Elastic constant C11, bulk modulus and minimum optical phonon frequency in a set of crystals of space group P4/mmm

The 13 crystals of space group P4/mmm in the table below are compared by their elastic constant C11, bulk modulus and minimum optical phonon frequency, which were computed with MACE at the MACE-MPA-0 level.

| crystal | C11 (GPa) | bulk modulus (GPa) | min. optical phonon at Γ (cm⁻¹) |
|---|---|---|---|
| LiCuH2 | 154 | 67.6 | -441 |
| Ba2NbAsO6 | 229 | 115.2 | -410 |
| Cs2AlAuI6 | 38 | 18.5 | -149 |
| Ba2NbCoO6 | 237 | 114.2 | -129 |
| CsSnI2Br | 38 | 18.1 | -57 |
| Sr2NbGaO6 | 294 | 146.9 | -38 |
| MnFe2Ni | 307 | 157.6 | 59 |
| CoRuSn4 | 129 | 94.4 | 64 |
| Al4CoNi2Pt | 246 | 184.0 | 66 |
| Mg6Zn2BN | 114 | 55.2 | 70 |
| HfTi2MoN4 | 440 | 254.0 | 85 |
| TiCo2PdSi8 | 189 | 142.5 | 88 |
| Ti2MnCo | 307 | 170.1 | 156 |

- Among the 3 crystals that contain titanium, the elastic constant C11 averages 312 GPa, whereas the other crystals average 179 GPa.
- The elastic constant C11 and the bulk modulus appear to be linked, since a higher elastic constant C11 generally comes with a higher bulk modulus in this set.
- Ba2NbCoO6 does not follow this trend, however: its elastic constant C11 is higher than that of TiCo2PdSi8 (237 GPa against 189 GPa), yet its bulk modulus, 114.2 GPa, is lower than the 142.5 GPa of TiCo2PdSi8.

In the table, a negative frequency stands for an imaginary one, which means that the structure is not stable in this form.